The table below lists the lattice parameter a and maximum zone-centre phonon frequency without LO shift of 9 crystals with the zinc-blende structure. All values were calculated with r2SCAN+D3(BJ) in GPAW.

```
crystal,a (Å),"max. phonon at Γ, no LO shift (cm⁻¹)"
ZnS,5.35,284.2
AlAs,5.66,363.5
AlP,5.46,445.0
InSb,6.51,178.4
InAs,6.07,215.2
GaAs,5.65,274.9
HgTe,6.54,106.1
MgTe,6.43,244.7
InP,5.88,301.4
```

Looking down the table, one sees that the maximum zone-centre phonon frequency without LO shift mostly runs opposite to the lattice parameter a: crystals with a larger lattice parameter a usually have a lower maximum zone-centre phonon frequency without LO shift. AlAs is an exception to this trend: its lattice parameter a is larger than that of ZnS (5.66 Å against 5.35 Å), yet its maximum zone-centre phonon frequency without LO shift is higher (363.5 cm⁻¹ against 284.2 cm⁻¹). Here, too, the tendency does not hold for InP compared with GaAs. With 5.88 Å, InP has the larger lattice parameter a of the two (against 5.65 Å for GaAs), but its maximum zone-centre phonon frequency without LO shift, 301.4 cm⁻¹, is higher than that of GaAs, 274.9 cm⁻¹. The lattice parameter a is largest for HgTe (6.54 Å) and smallest for ZnS (5.35 Å).